Using MACE-MPA-0 in MACE 0.3.16, we calculated the longitudinal speed of sound, Debye temperature and bulk modulus of 11 crystals that contain aluminium, and the results are collected in the table below. The figure for mean atomic mass is no product of the calculations: the formula fixes it.

```
crystal,structure,longitudinal speed of sound (km/s),elastic Debye temperature (K),mean atomic mass (u),bulk modulus (GPa)
AlGa2As2N,Pm,4.86,323.9,55.05,71.2
GdAl2GaO6,Cm,6.39,465.9,37.69,142.9
Al2AgAu,P-1,3.94,248.2,89.70,91.2
Y6AlGaN8,P3m1,5.52,361.3,46.39,99.0
LaTiAlPbO6,P4_2/mmc,6.63,542.8,51.70,183.4
MgZrAl2O6,P4/mmm,8.86,804.6,26.55,192.0
Al6NiAg3,P-3m1,4.74,282.7,54.42,86.2
Al3In2SbAs4,Cm,4.50,261.7,73.20,58.8
YAlAsN,P3m1,4.99,247.7,51.20,80.0
AlGaMo4C2,P-6m2,6.17,470.5,63.07,182.0
Al4GaSb2As3,I-4m2,4.98,297.8,64.59,65.0
```

Where the bulk modulus is higher, the longitudinal speed of sound is usually higher as well. The comparison of Al2AgAu with Al4GaSb2As3 goes against the trend. With 91.2 GPa to 65.0 GPa, Al2AgAu has the higher bulk modulus, but with 3.94 km/s to 4.98 km/s, its longitudinal speed of sound is the lower of the two. The bulk modulus spans the range from 58.8 GPa for Al3In2SbAs4 to 192.0 GPa for MgZrAl2O6. A mean bulk modulus of 172.8 GPa for the 3 crystals that contain oxygen compares with 91.7 GPa for all the others.